## Selenium vacancies: calculated gap between filled and empty levels and defect formation energy

This table reports calculated gap between filled and empty levels and defect formation energy for 8 selenium vacancies. The calculations used PBEsol in VASP.

```
crystal      crystal structure                                                               defect  gap between filled and empty levels (eV)  defect formation energy (eV)
BeSe               zinc blende                                         Se vacancy, cell of 53 atoms                                       2.0                          4.84
SrTiSeO2                  P4mm                                         Se vacancy, cell of 29 atoms                                       0.0                          3.05
SnPbSe2                     Cm                           Se vacancy (site 4 of 6), cell of 23 atoms                                       0.0                          2.18
GeSe                         –                                  Se vacancy, sheet, cell of 35 atoms                                       0.5                          1.97
HgCdSe2                     Cm                           Se vacancy (site 4 of 6), cell of 23 atoms                                       0.5                          1.65
Cd3Hg3TeSe5               P3m1                           Se vacancy (site 5 of 5), cell of 35 atoms                                       0.0                          1.58
Ga2Se3                      Cc                           Se vacancy (site 2 of 3), cell of 29 atoms                                       1.2                          0.48
SrSe                    I4/mmm  Se vacancy, +3% biaxial strain in the (001) plane, cell of 31 atoms                                       0.1                          0.45
```

The table reveals no consistent connection between gap between filled and empty levels and defect formation energy. Only neutral defects are treated, and their energies are referenced to the pure elements, with which atoms are exchanged.